Values of defect formation energy and gap between filled and empty levels for 10 point defects in crystals that contain aluminium. They were calculated in Quantum ESPRESSO 7.5 with PBEsol.

```
crystal,crystal structure,defect,defect formation energy (eV),gap between filled and empty levels (eV)
AlGaInP3,Cm,"P vacancy (next to 1 Al, 1 Ga and 2 In), +1.6% biaxial strain in the (100) plane, cell of 35 atoms",3.02,0.0
Al3Ga2P5,Imm2,"Ga-on-Al antisite (site 2 of 2), cell of 30 atoms",0.34,1.5
Al2Ga4InN7,R3m,"Ga-on-Al antisite (site 1 of 2), cell of 42 atoms",1.66,1.0
LiAlSn2O6,R3,"Li-on-Sn antisite (site 1 of 2), cell of 40 atoms",5.74,0.0
Al3In5N8,Cm,"N vacancy (site 6 of 8), cell of 31 atoms",3.08,0.0
GaAlN2,Pm,"Ga-on-Al antisite (site 2 of 4), cell of 32 atoms",1.79,2.8
AlGa2InP4,I-42m,"Ga-on-In antisite, cell of 32 atoms",-0.36,1.4
AlGa2P3,Imm2,"Ga interstitial, cell of 31 atoms",3.35,0.0
InAlSb2,P3m1,"In-on-Al antisite, cell of 36 atoms",0.07,0.4
ScAlN2,P4/mmm,"Sc vacancy, cell of 31 atoms",9.28,0.0
```

The 6 crystals that contain gallium have a mean gap between filled and empty levels of 1.1 eV. The others have a mean gap between filled and empty levels of 0.1 eV. The gap between filled and empty levels mostly runs against the defect formation energy. A higher defect formation energy tends to mean a smaller gap between filled and empty levels. An example that breaks the trend is the Ga-on-Al antisite in GaAlN2, whose defect formation energy of 1.79 eV is higher than the 0.07 eV of the In-on-Al antisite in InAlSb2, but whose gap between filled and empty levels of 2.8 eV is larger than the 0.4 eV of the In-on-Al antisite in InAlSb2. The energies listed assume neutral defects and the pure elements as the source and sink of atoms.